Values of ionisation energy, band gap and electron affinity across films that contain silicon

We ran r2SCAN+rVV10 calculations in VASP on 13 films that contain silicon and collected their ionisation energy, band gap and electron affinity in the table below. Keep in mind that the geometries were taken from a PBEsol relaxation done beforehand.

```json
[
  {"crystal": "SiC(10-10)", "crystal structure": "NiAs type", "film": "5.0 Å", "ionisation energy (eV)": 6.0, "band gap (eV)": 0.25, "electron affinity (eV)": 5.7},
  {"crystal": "HfSiO4(110)", "crystal structure": "I4_1/amd", "film": "11.6 Å", "ionisation energy (eV)": 8.3, "band gap (eV)": 5.12, "electron affinity (eV)": 3.2},
  {"crystal": "SiO2(100)", "crystal structure": "rutile", "film": "8.4 Å", "ionisation energy (eV)": 9.2, "band gap (eV)": 5.46, "electron affinity (eV)": 3.7},
  {"crystal": "Sr2Ca2SiGe(100)", "crystal structure": "Pmn2_1", "film": "9.8 Å", "ionisation energy (eV)": 3.0, "band gap (eV)": 0.41, "electron affinity (eV)": 2.6},
  {"crystal": "SiSn(100)", "crystal structure": "Ama2", "film": "4.2 Å, H-capped", "ionisation energy (eV)": 5.2, "band gap (eV)": 2.12, "electron affinity (eV)": 3.1},
  {"crystal": "Si7Se2O12(0001)", "crystal structure": "–", "film": "13 Å, Se at the surface", "ionisation energy (eV)": 6.8, "band gap (eV)": 2.90, "electron affinity (eV)": 3.9},
  {"crystal": "SnSiO4(100)", "crystal structure": "P-42_1m", "film": "4.5 Å", "ionisation energy (eV)": 8.4, "band gap (eV)": 3.26, "electron affinity (eV)": 5.1},
  {"crystal": "SiGeO4(010)", "crystal structure": "Cmmm", "film": "9.2 Å", "ionisation energy (eV)": 7.9, "band gap (eV)": 2.57, "electron affinity (eV)": 5.3},
  {"crystal": "MoSi3C4(11-20)", "crystal structure": "P3m1", "film": "6.2 Å", "ionisation energy (eV)": 5.1, "band gap (eV)": 0.18, "electron affinity (eV)": 4.9},
  {"crystal": "CaMgSi(010)", "crystal structure": "–", "film": "9 Å, Mg at the surface", "ionisation energy (eV)": 3.4, "band gap (eV)": 0.46, "electron affinity (eV)": 3.0},
  {"crystal": "SiGe(110)", "crystal structure": "zinc blende", "film": "5.9 Å, H-capped", "ionisation energy (eV)": 4.8, "band gap (eV)": 1.75, "electron affinity (eV)": 3.1},
  {"crystal": "Si2GeSn(11-20)", "crystal structure": "R3m", "film": "8.2 Å, H-capped", "ionisation energy (eV)": 4.7, "band gap (eV)": 1.40, "electron affinity (eV)": 3.3},
  {"crystal": "Si6SnC(11-20)", "crystal structure": "R3m", "film": "3.7 Å", "ionisation energy (eV)": 4.8, "band gap (eV)": 0.21, "electron affinity (eV)": 4.6}
]
```

The ionisation energy ranges from 3.0 eV for Sr2Ca2SiGe(100) up to 9.2 eV for SiO2(100). On the whole, the band gap goes up as the ionisation energy goes up. Expect some exceptions. For MoSi3C4(11-20) and CaMgSi(010) the rule breaks down. The ionisation energy is 5.1 eV for MoSi3C4(11-20) and 3.4 eV for CaMgSi(010), while the band gap is 0.18 eV for MoSi3C4(11-20) and 0.46 eV for CaMgSi(010), so the band gap of MoSi3C4(11-20) is smaller. Split the table in two: the 5 crystals that contain oxygen average 8.1 eV in ionisation energy, and the rest average 4.6 eV.